For 14 sheets that contain molybdenum, the work function and energy above the bulk given below were obtained from PBE+D3(BJ) calculations carried out in the unnamed plane-wave code.

```
crystal	form	work function (eV)	energy above the bulk (J/m²)
ReW2MoS8	single layer	4.04	0.6
ReMoSe4	2 layers	4.16	0.6
ReMo4S10	2 layers	4.23	0.6
WMoTe4	4 layers	4.38	0.6
ReMoS4	2 layers	4.42	0.6
MoTe2	3 layers	4.45	0.6
MoTeSe	5 layers	4.65	0.6
TaMoSe4	3 layers	5.44	0.6
Cr2MoS6	single layer	5.48	0.6
NbMoSe4	4 layers	5.52	0.6
NbWMo2S8	single layer	5.81	0.6
Ta4MoS10	single layer	5.85	0.6
VMoS4	2 layers	5.97	0.6
NbMoS4	single layer	6.00	0.6
```

No clear relation between energy above the bulk and work function is apparent in this table. The largest work function in the table belongs to NbMoS4 (6.00 eV), the smallest work function to ReW2MoS8 (4.04 eV). Among the entries, 4 crystals contain rhenium. Their mean work function is 4.21 eV, against 5.36 eV for the rest of the table.